Calculated lattice parameter b, density of states near the Fermi level and lattice parameter a for 6 crystals of space group F222 follow. Method: BEEF-vdW, program: VASP.

| crystal | b (Å) | DOS within 0.2 eV of the Fermi level (states/eV per atom) | a (Å) |
|---|---|---|---|
| TiNbSi2Ge2 | 8.52 | 0.30 | 4.937 |
| TiTaSi4 | 8.30 | 0.27 | 4.803 |
| TiWSi2Ge2 | 8.64 | 0.43 | 4.826 |
| TiWSi4 | 8.27 | 0.33 | 4.679 |
| TiMoSi4 | 8.25 | 0.36 | 4.684 |
| TiNbSi4 | 8.30 | 0.27 | 4.809 |

Density of states near the Fermi level and lattice parameter b show no clear relation in this table.